For 15 films that contain arsenic, the mean nearest-neighbour distance, band gap and surface energy were calculated with PBEsol using VASP. The results are collected in the following table.

| crystal | crystal structure | film | mean nearest-neighbour distance (Å) | band gap (eV) | surface energy (J/m²) |
|---|---|---|---|---|---|
| Nb2AsP(010) | Imm2 | 8.5 Å | 2.51 | 0.000 | 2.78 |
| NbAs(100) | I4_1md | 8.6 Å | 2.56 | 0.000 | 2.58 |
| PdPtAs4(100) | P-1 | 8.4 Å | 2.43 | 0.000 | 1.30 |
| Co2SbAsSe2(001) | P2_1 | 11.6 Å | 2.33 | 0.172 | 1.06 |
| AlAs(11-20) | NiAs type | 5.6 Å | 2.51 | 0.000 | 0.94 |
| Al2GaAs3(010) | Imm2 | 6.0 Å | 2.45 | 0.220 | 0.88 |
| Ga3As2P(100) | Imm2 | 7.9 Å | 2.37 | 0.964 | 0.74 |
| AlIn2As3(100) | I-4m2 | 6.3 Å | 2.55 | 0.235 | 0.67 |
| ZnSnAs2(110) | I-42d | 8.3 Å | 2.48 | 0.412 | 0.64 |
| AlGa2SbAs2(010) | Imm2 | 10.3 Å | 2.48 | 0.456 | 0.64 |
| Al2B3As5(11-20) | R3m | 3.6 Å | 2.07 | 1.470 | 0.60 |
| Al2Ga3Sb3As2(010) | Cm | 4.2 Å | 2.47 | 1.339 | 0.53 |
| MgGeAs2(010) | Pna2_1 | 4.2 Å | 2.40 | 1.286 | 0.52 |
| Ga5SbAs4(11-20) | R3m | 4.1 Å | 2.42 | 1.357 | 0.51 |
| In2AsP(11-20) | P3m1 | 4.2 Å | 2.51 | 1.825 | 0.47 |

The crystals Nb2AsP(010) and In2AsP(11-20) mark the two ends of the range in surface energy, with 2.78 J/m² and 0.47 J/m², respectively. The band gap and the surface energy show a broad tendency to run in opposite directions. Crystals with a larger band gap mostly have a lower surface energy. A counterexample is provided by Ga3As2P(100) and ZnSnAs2(110). The former has the larger band gap, 0.964 eV as opposed to 0.412 eV, but the higher surface energy, 0.74 J/m² as opposed to 0.64 J/m².